### The mean nearest-neighbour distance, density of states near the Fermi level and work function of films with (001) faces that contain carbon from calculations

This table gives calculated mean nearest-neighbour distance, density of states near the Fermi level and work function for 14 films with (001) faces that contain carbon. All values come from PBE calculations that we run in GPAW.

```
crystal	crystal structure	film	mean nearest-neighbour distance (Å)	DOS within 0.2 eV of the Fermi level (states/eV per atom)	work function (eV)
HfTaAlC3(001)	–	10 Å, Al at the surface	2.17	0.534	5.11
ZrTiC2(001)	–	9 Å, Ti at the surface	2.17	0.155	4.64
NbMoC2(001)	–	9 Å, Mo at the surface	2.14	0.688	4.12
TiTa2C3(001)	Immm	14.1 Å	2.18	0.311	4.01
Ta2VC3(001)	–	14 Å, Ta at the surface	2.14	0.593	4.01
ZrHfC2(001)	–	9 Å, Hf at the surface	2.29	0.166	4.00
Ti2Ta3C5(001)	–	11 Å, Ti at the surface	2.16	0.401	3.92
HfNbC2(001)	–	9 Å, Nb at the surface	2.19	0.204	3.88
ZrC(001)	rock salt	7.1 Å	2.29	0.184	3.81
Ta2Nb3C5(001)	–	11 Å, Ta at the surface	2.18	0.399	3.68
NbC(001)	–	11 Å, Nb at the surface	2.18	0.375	3.65
TaC(001)	–	11 Å, Ta at the surface	2.19	0.348	3.60
Ta2NbC3(001)	I4/mmm	6.7 Å	2.17	0.386	3.58
Hf2Ta4V3C9(001)	–	14 Å, Hf at the surface	2.14	0.470	3.35
```

- Most crystals follow one pattern here: the higher the density of states near the Fermi level, the smaller the mean nearest-neighbour distance.
- The trend breaks for TaC(001) and ZrTiC2(001). Although the density of states near the Fermi level of TaC(001) is higher (0.348 states/eV per atom, compared with 0.155 states/eV per atom for ZrTiC2(001)), the mean nearest-neighbour distance of TaC(001) is larger (2.19 Å, compared with 2.17 Å).
- At 0.688 states/eV per atom, the density of states near the Fermi level of NbMoC2(001) is the highest density of states near the Fermi level in the table. The lowest density of states near the Fermi level belongs to ZrTiC2(001), with 0.155 states/eV per atom.
- If we split the table, the 3 crystals that contain zirconium reach a mean density of states near the Fermi level of 0.168 states/eV per atom, and the rest reach 0.428 states/eV per atom.